The table lists the maximum shift of a host atom and outward shift of the neighbours of 10 germanium vacancies in crystals that contain germanium, calculated with Tersoff in LAMMPS.

```
crystal  crystal structure                                      defect  max. shift of a host atom (Å)  mean outward shift of neighbours (Å)
SiGe                    Cm  Ge vacancy (site 4 of 6), cell of 35 atoms                           0.56                                 -0.11
SiGe3                 C2/m  Ge vacancy (site 6 of 6), cell of 31 atoms                           0.16                                  0.10
Si3Ge7                 R3m  Ge vacancy (site 4 of 7), cell of 29 atoms                           0.18                                  0.11
SiGe6                 C2/m  Ge vacancy (site 1 of 6), cell of 41 atoms                           0.20                                  0.13
Si5Ge3                P3m1  Ge vacancy (site 2 of 3), cell of 31 atoms                           0.17                                  0.14
SiGe5                   R3  Ge vacancy (site 5 of 6), cell of 23 atoms                           0.15                                  0.14
Si5Ge                 P3m1                Ge vacancy, cell of 23 atoms                           0.22                                  0.14
SiGe7                 Pmm2  Ge vacancy (site 5 of 5), cell of 31 atoms                           0.21                                  0.16
Si11Ge3                 Cm  Ge vacancy (site 2 of 3), cell of 55 atoms                           0.19                                  0.17
SiGe2                 P3m1  Ge vacancy (site 2 of 8), cell of 35 atoms                           0.25                                  0.23
```

Of the crystals in the table, the Ge vacancy in SiGe has the largest maximum shift of a host atom at 0.56 Å, and the Ge vacancy in SiGe5 has the smallest, at 0.15 Å. Knowing the outward shift of the neighbours of a crystal in this table says little about its maximum shift of a host atom.